## Net spin moment per atom, Fermi velocity and degree of spin polarisation near the Fermi level for a set of crystals that contain nickel

Given below are net spin moment per atom, Fermi velocity and degree of spin polarisation near the Fermi level of 11 crystals that contain nickel, as calculated with PW91 using SIESTA 5.4.2. Prior to these calculations, all structures had been relaxed with PBE. The mean atomic mass column is fixed by composition and is not a result of the calculations.

| crystal | mean atomic mass (u) | net moment per atom (μB) | mean Fermi velocity (×10⁵ m/s) | degree of spin polarisation (%) |
|---|---|---|---|---|
| ZnFeNiAu (Pmm2) | 94.2 | 0.83 | 2.8 | 63.0 |
| ZnFeNiAg (Pmm2) | 71.9 | 0.82 | 3.1 | 57.2 |
| MnInNi2 (Heusler) | 71.8 | 1.08 | 4.7 | 35.7 |
| Mn2NiAg (P4/mmm) | 69.1 | 2.14 | 3.8 | 50.1 |
| MnFeNiPd (Pmmm) | 69.0 | 1.91 | 3.3 | 63.1 |
| MnAlNiSn (F-43m) | 64.8 | 0.92 | 3.3 | 46.8 |
| FeCoNi (P3m1) | 57.8 | 1.66 | 2.5 | 74.2 |
| MnCoNi2 (Pmmm) | 57.8 | 1.56 | 3.0 | 34.8 |
| MnFeNi2 (Pmmm) | 57.0 | 1.91 | 3.4 | 53.4 |
| MgZnFeNi (Pmm2) | 51.1 | 0.73 | 3.9 | 39.8 |
| LiNiO2 (R-3m) | 24.4 | 0.25 | 1.6 | 100.0 |

Of all entries, MnInNi2 has the highest Fermi velocity (4.7 ×10⁵ m/s) and LiNiO2 the lowest (1.6 ×10⁵ m/s). Where the Fermi velocity is higher, the degree of spin polarisation near the Fermi level is usually lower. Against this trend, the degree of spin polarisation near the Fermi level of Mn2NiAg (50.1 %) is higher than that of MnCoNi2 (34.8 %), even though the Fermi velocity of Mn2NiAg (3.8 ×10⁵ m/s) is higher than that of MnCoNi2 (3.0 ×10⁵ m/s). The mean Fermi velocity is 3.6 ×10⁵ m/s for the 6 crystals that contain manganese and 2.8 ×10⁵ m/s for all others. It is not shown by calculations of this kind that all these crystals can be made. Some have only been described on paper.